## Results for single layers that contain sulfur: band gap, ionisation energy and mean nearest-neighbour distance

Runs in the unnamed code with r2SCAN+D3(BJ) gave the band gap, ionisation energy and mean nearest-neighbour distance of the 15 single layers that contain sulfur listed in the table.

| crystal | band gap (eV) | ionisation energy (eV) | mean nearest-neighbour distance (Å) |
|---|---|---|---|
| Hf2TiSe4S2 | 0.5 | 5.9 | 2.5560 |
| Sb4Se3S3 | 0.7 | 5.6 | 2.7158 |
| Hf3Se5S | 1.0 | 6.0 | 2.6238 |
| As2Te2S | 1.1 | 5.0 | 2.7521 |
| WMoTe2S2 | 1.2 | 5.2 | 2.5068 |
| Hf2SeS3 | 1.3 | 6.4 | 2.5610 |
| Sn3Se4S2 | 1.4 | 6.5 | 2.6335 |
| Hf3SeS5 | 1.4 | 6.4 | 2.5513 |
| ZrS3 | 1.5 | 6.3 | 2.3365 |
| SbS2 | 1.7 | 5.0 | 2.2945 |
| GeSnS4 | 1.7 | 6.1 | 2.2589 |
| MoS2 | 1.8 | 6.1 | 2.4022 |
| ZnGa2S4 | 1.8 | 5.5 | 2.2708 |
| SiS2 | 1.8 | 6.7 | 2.3028 |
| V2Pd3S8 | 2.0 | 7.1 | 2.1729 |

- Crystals with a larger mean nearest-neighbour distance mostly had a smaller band gap.
- One case ran the other way: As2Te2S, with the larger mean nearest-neighbour distance (2.7521 Å against 2.5560 Å for Hf2TiSe4S2), had a band gap of 1.1 eV, larger than the 0.5 eV of Hf2TiSe4S2.
- Although the mean nearest-neighbour distance was almost equal for Hf2TiSe4S2 and Hf3SeS5 (2.5560 Å, 2.5513 Å), the band gap was 0.5 eV for Hf2TiSe4S2 and 1.4 eV for Hf3SeS5.